# A table of minimum direct gap, static permittivity and maximum zone-centre phonon frequency without LO shift for crystals that contain titanium

The table below lists 9 crystals that contain titanium with their minimum direct gap, static permittivity and maximum zone-centre phonon frequency without LO shift, all of them calculated with PBEsol in VASP 6.6.1.

| crystal | structure | minimum direct gap (eV) | static relative permittivity | max. phonon at Γ, no LO shift (cm⁻¹) |
|---|---|---|---|---|
| TiGeO4 | F-43m | 4.452 | 5.13 | 1018.3 |
| TiSi4GeN8 | F-43m | 3.113 | 15.13 | 950.9 |
| Sc2TiSnO7 | Cm | 4.190 | 12.14 | 925.1 |
| Hf3TiO8 | Immm | 2.591 | 50.08 | 804.3 |
| Mg4TiSiO8 | F-43m | 4.650 | 8.87 | 802.6 |
| TiSiO4 | I-4m2 | 2.403 | 14.27 | 797.6 |
| CaSc2TiO6 | Imm2 | 2.875 | 28.27 | 700.2 |
| PbTiO3 | R3m | 2.225 | 218.84 | 564.1 |
| TiNF | half-Heusler | 2.272 | 126.13 | 529.4 |

PbTiO3 comes out with the highest static permittivity in the table, 218.84, while TiGeO4 has the lowest, 5.13. On the whole, the higher the static permittivity, the smaller the minimum direct gap, as a rule rather than without fail. The tendency does not hold for every pair. CaSc2TiO6 has the higher static permittivity (28.27 against 14.27 for TiSiO4), yet its minimum direct gap of 2.875 eV is larger than that of TiSiO4, at 2.403 eV.